### Crystals of space group P-6m2: density, elastic constant C12, elastic constant C13 and elastic constant C11

Below are density, elastic constant C12, elastic constant C13 and elastic constant C11 for 12 crystals of space group P-6m2. The values come from SevenNet-0 calculations run in SevenNet 0.13.0.

```
crystal    density (g/cm³)  C12 (GPa)  C13 (GPa)  C11 (GPa)
ZrHf3N4              11.97        197        182     392.95
NiRu5                11.73        266        260     302.41
Hf2V                 11.56         99         80     135.83
MnCo3                 9.29        241         88     412.11
Zr3Hf                 8.08         86         94     103.26
Nb2CO                 7.76        154        241     290.45
AlCu4Si               6.84        139         87     179.98
In2CuSnO6             6.51        141        101     155.23
Zr2V                  6.39         89         77     124.04
Ti2V                  5.12        102         93     151.72
MnZnCrAl9             3.76         93         69     166.89
VMnZnAl9              3.69         89         67     147.41
```

266 GPa for NiRu5 is the highest elastic constant C12 listed. The lowest is 86 GPa, for Zr3Hf. Elastic constant C11 and elastic constant C12 tend to rise together. A higher elastic constant C11 usually comes with a higher elastic constant C12. Against the trend, MnZnCrAl9 has a higher elastic constant C11 than Ti2V, 166.89 GPa against 151.72 GPa, and an elastic constant C12 that is lower, 93 GPa against 102 GPa. Averaged over the 4 crystals that contain vanadium, the elastic constant C12 comes to 95 GPa. Over the others it comes to 165 GPa.